# Shear modulus, band gap and mean nearest-neighbour distance for crystals of two elements: calculated values

For 8 crystals of two elements, the shear modulus, band gap and mean nearest-neighbour distance were calculated with PBE, using ABINIT, and are collected in the following table. The column with the mean atomic mass is given by the formula alone and is not a calculated result.

<table>
<tr><th>crystal</th><th>shear modulus (GPa)</th><th>band gap (eV)</th><th>mean nearest-neighbour distance (Å)</th><th>mean atomic mass (u)</th></tr>
<tr><td>BeSe (zinc blende)</td><td>54</td><td>2.67</td><td>2.243</td><td>43.99</td></tr>
<tr><td>AlNi (CsCl type)</td><td>73</td><td>0.00</td><td>2.505</td><td>42.84</td></tr>
<tr><td>WMo (CsCl type)</td><td>136</td><td>0.00</td><td>2.747</td><td>139.90</td></tr>
<tr><td>BaSi2 (P4_332)</td><td>33</td><td>0.00</td><td>2.777</td><td>64.50</td></tr>
<tr><td>YBr3 (ReO3 type)</td><td>14</td><td>3.08</td><td>2.795</td><td>82.15</td></tr>
<tr><td>NaCl (rock salt)</td><td>14</td><td>4.96</td><td>2.855</td><td>29.22</td></tr>
<tr><td>ZrAl3 (Cu3Au type)</td><td>66</td><td>0.00</td><td>2.901</td><td>43.04</td></tr>
<tr><td>BaSe (rock salt)</td><td>21</td><td>1.96</td><td>3.338</td><td>108.15</td></tr>
</table>

The shear modulus and the band gap broadly run in opposite directions: the crystals with a higher shear modulus mostly have a smaller band gap. An exception is seen with BeSe and BaSi2: BeSe has the higher shear modulus (54 GPa against 33 GPa), yet its band gap (2.67 eV) is larger than that of BaSi2 (0.00 eV).